Density of states near the Fermi level and surface energy of films that contain silicon

Here we look at 10 films that contain silicon. Their density of states near the Fermi level and surface energy, given in the table, come from calculations with PBEsol carried out in Quantum ESPRESSO 7.5.

| crystal | crystal structure | film | DOS within 0.2 eV of the Fermi level (states/eV per atom) | surface energy (J/m²) |
|---|---|---|---|---|
| Zr2Si(101) | I4/mcm | 8.2 Å | 0.9 | 2.20 |
| TiSi2(100) | Cmcm | 5.3 Å | 0.8 | 2.32 |
| HfTiSi4(010) | Amm2 | 7.2 Å | 0.7 | 2.16 |
| CoNiSiGe(110) | Pmc2_1 | 8.4 Å | 0.6 | 1.84 |
| ScSi(001) | Cmcm | 9.1 Å | 0.5 | 1.60 |
| Ni2Si(001) | Pnma | 7.0 Å | 0.5 | 2.33 |
| PtIrSiGe(100) | Pmn2_1 | 3.6 Å | 0.5 | 1.38 |
| CoCuSi2(100) | Pmn2_1 | 10.2 Å | 0.5 | 2.00 |
| CaSi2(11-20) | CdI2 type | 11.6 Å | 0.3 | 0.86 |
| Si2C(11-20) | P3m1 | 9.6 Å | 0.2 | 1.41 |

As a rule, though not without exceptions, a higher density of states near the Fermi level goes together with a higher surface energy in this table. A case that runs against it is HfTiSi4(010), whose density of states near the Fermi level of 0.7 states/eV per atom exceeds the 0.5 states/eV per atom of Ni2Si(001), while its surface energy of 2.16 J/m² is lower than the value for Ni2Si(001), 2.33 J/m². The surface energy is highest for Ni2Si(001), at 2.33 J/m², and lowest for CaSi2(11-20), at 0.86 J/m².